**The density, volume per atom and band gap of crystals that contain sulfur**

This table holds calculated values, not measured ones: the density, volume per atom and band gap of 10 crystals that contain sulfur, obtained with r2SCAN+D3(BJ)-ATM in the unnamed code.

| crystal | density (g/cm³) | volume per atom (Å³) | band gap (eV) |
|---|---|---|---|
| Zn2SeS (P3m1) | 4.80 | 20.9 | 2.104 |
| ZrHfSn2S8 (Pm) | 4.56 | 23.2 | 1.349 |
| H5C9SClO (P-1) | 1.73 | 11.1 | 1.435 |
| ZnAg2SnS4 (I-42m) | 4.85 | 22.6 | 0.690 |
| NbMoS4 (P-6m2) | 4.65 | 18.9 | 0.000 |
| Ge3SnS8 (I-42m) | 3.52 | 23.3 | 1.373 |
| WMoS4 (P-6m2) | 6.21 | 18.2 | 0.992 |
| NbWSeS3 (P3m1) | 6.41 | 19.5 | 0.000 |
| LiTaS3 (R3c) | 5.01 | 18.8 | 1.125 |
| VW3Se2S6 (P3m1) | 7.05 | 18.7 | 0.000 |

As a tendency, the density falls as the band gap rises in this table. WMoS4 and NbMoS4 go against this: with 0.992 eV against 0.000 eV, WMoS4 has the larger band gap, while its density (6.21 g/cm³) is higher than that of NbMoS4 (4.65 g/cm³). The mean band gap is 0.331 eV for the 3 crystals that contain tungsten and 1.154 eV for all other crystals here.